## Crystals that contain arsenic: volume per atom, effective hole mass and minimum direct gap

Here we look at 15 crystals that contain arsenic. Their volume per atom, effective hole mass and minimum direct gap were calculated in VASP with r2SCAN, and the table below shows the results. The column with the mean atomic mass is derived from the formula and does not come from the calculations.

| crystal | structure | volume per atom (Å³) | hole mass (mₑ) | minimum direct gap (eV) | mean atomic mass (u) |
|---|---|---|---|---|---|
| Al4B3As6N | R3m | 17.1 | 0.3 | 0.302 | 43.1 |
| AlGaIn2Sb2As2 | Cm | 28.7 | 0.1 | 0.327 | 90.0 |
| In8As5P3 | Amm2 | 27.4 | 0.1 | 0.396 | 86.6 |
| In6SbAsP4 | C222 | 27.6 | 0.1 | 0.467 | 84.1 |
| Mg2AsP7 | P1 | 20.1 | 0.4 | 0.828 | 34.0 |
| Ga4SbAsP2 | I-42m | 22.8 | 0.2 | 0.973 | 67.2 |
| Ag6AsPS8 | Pm | 22.0 | 0.9 | 1.053 | 63.1 |
| Al6GaAs6N | Cm | 20.5 | 0.3 | 1.098 | 49.7 |
| MgGeAs2 | I-42d | 24.6 | 0.2 | 1.194 | 61.7 |
| MgGeAs2 | Pna2_1 | 24.7 | 0.2 | 1.274 | 61.7 |
| Ga7As3P4 | R3m | 21.3 | 0.2 | 1.358 | 59.8 |
| Au3AsSe3 | R3c | 24.3 | 1.1 | 1.539 | 129.0 |
| B3AsP2 | Imm2 | 12.3 | 0.3 | 2.054 | 28.2 |
| Na3AsSe3 | R3c | 25.0 | 1.3 | 2.179 | 54.4 |
| Al7As6P | R3m | 22.5 | 0.3 | 2.540 | 47.8 |

As for the volume per atom, the two ends of the range are marked by AlGaIn2Sb2As2 with 28.7 Å³ and by B3AsP2 with 12.3 Å³. As a rule, though not without exceptions, the crystals whose mean atomic mass is higher are also those whose volume per atom is larger. Contrary to this tendency, Ga4SbAsP2 has a higher mean atomic mass than Na3AsSe3 (67.2 u against 54.4 u), while its volume per atom is smaller (22.8 Å³ against 25.0 Å³). A mean volume per atom of 27.9 Å³ is found for the 3 crystals that contain indium, against 21.4 Å³ for all the others.